This table gives elastic constant C11 and formation energy for 14 crystals that contain antimony. The values are not measured. They were calculated with PBEsol, using the unnamed code.

| crystal | C11 (GPa) | formation energy (eV/atom) |
|---|---|---|
| Ba2TaSbO6 (P4/mmm) | 283 | -2.525 |
| Ba2GaSbO6 (P4/mmm) | 283 | -2.240 |
| Sn2Sb2O7 (Fd-3m) | 277 | -1.428 |
| GeSb2O6 (R3) | 108 | -1.241 |
| AuPd2SnSb (P3m1) | 154 | -0.335 |
| NiSb (NiAs type) | 197 | -0.307 |
| Ga7Sb2As2P3 (R3m) | 128 | -0.245 |
| Al7Sb6As (R3m) | 100 | -0.150 |
| MgSn2Sb2 (R-3m) | 86 | -0.128 |
| GaHgSbTe (R3m) | 74 | -0.128 |
| InAu4Sn2Sb (I4/mmm) | 168 | -0.119 |
| InAu2PdSb (P3m1) | 113 | -0.103 |
| Al3GaInSb5 (R3m) | 92 | -0.096 |
| ZnGeSb2 (I-42d) | 78 | 0.027 |

The highest formation energy in the table belongs to ZnGeSb2 (0.027 eV/atom), and the lowest to Ba2TaSbO6 (-2.525 eV/atom). Crystals with a higher elastic constant C11 mostly have a lower formation energy. This is a tendency, not a strict rule. The tendency does not hold for InAu4Sn2Sb and GeSb2O6. For InAu4Sn2Sb, the elastic constant C11 is 168 GPa and the formation energy is -0.119 eV/atom. For GeSb2O6, they are 108 GPa and -1.241 eV/atom. So InAu4Sn2Sb has the higher elastic constant C11 but the higher formation energy. A further exception is Al3GaInSb5 compared with GaHgSbTe. The elastic constant C11 of Al3GaInSb5 is higher (92 GPa versus 74 GPa), while its formation energy is higher (-0.096 eV/atom versus -0.128 eV/atom). The 4 crystals that contain oxygen have a mean formation energy of -1.859 eV/atom. The mean for the other crystals is -0.158 eV/atom. Calculations of this kind do not show whether all of these crystals can be made. Some of them exist only on paper.